## Change in volume per atom and maximum gap near the Fermi level computed for point defects in crystals that contain nitrogen

I calculated the change in volume per atom and maximum gap near the Fermi level of 15 point defects in crystals that contain nitrogen with LDA, using Quantum ESPRESSO 7.5, and the values are collected in the table below.

```
crystal     crystal structure                                                               defect  change in volume (%)  max. gap near the Fermi level (eV)
Si3Ge3N8                   Pm                                            C-doped, cell of 28 atoms                  0.99                                2.85
Al7InN8                  P3m1                                                              12.5% C                  1.29                                1.65
AlN                  wurtzite                                           As-doped, cell of 36 atoms                  4.75                                2.84
ScGaN2                   R-3m                                           Si-doped, cell of 28 atoms                  7.03                                0.30
GaAl3N4                  P3m1                                            S-doped, cell of 32 atoms                  4.35                                2.59
GaAlN2                   P3m1                                                               25% Sn                  5.15                                0.89
Al2GaN3                  P3m1                                                             8.33% Sc                  1.69                                3.29
Si3N4                  P6_3/m                                            C-doped, cell of 28 atoms                  1.36                                3.12
Sc2InN3                 P-3m1                                                              16.7% O                  0.91                                0.58
ScInN2                   Pmmn                                                             12.5% Mg                 -0.34                                1.93
Sc2AlInN4                P2/m  Sr-doped, −0.5% biaxial strain in the (001) plane, cell of 32 atoms                  1.65                                0.94
GaN                    Cmc2_1                     25% C, +1.2% biaxial strain in the (11-20) plane                  0.18                                0.98
Al5Ga3N8                   Cm                                                              12.5% C                  1.98                                2.12
ScAlN2                   R-3m   Zr-doped, +2% biaxial strain in the (0001) plane, cell of 32 atoms                  0.43                                0.24
Sc2Al2InN5                R3m                                           Zn-doped, cell of 40 atoms                  0.66                                1.14
```

Si-doped ScGaN2 comes out on top in change in volume per atom at 7.03 %, while ScInN2 with 12.5% Mg sits at the bottom with -0.34 %. As far as I can tell, knowing the change in volume per atom of a crystal in this set tells you little about its maximum gap near the Fermi level. I averaged the change in volume per atom separately: 3.40 % for the 6 crystals that contain gallium, and 1.30 % for the rest.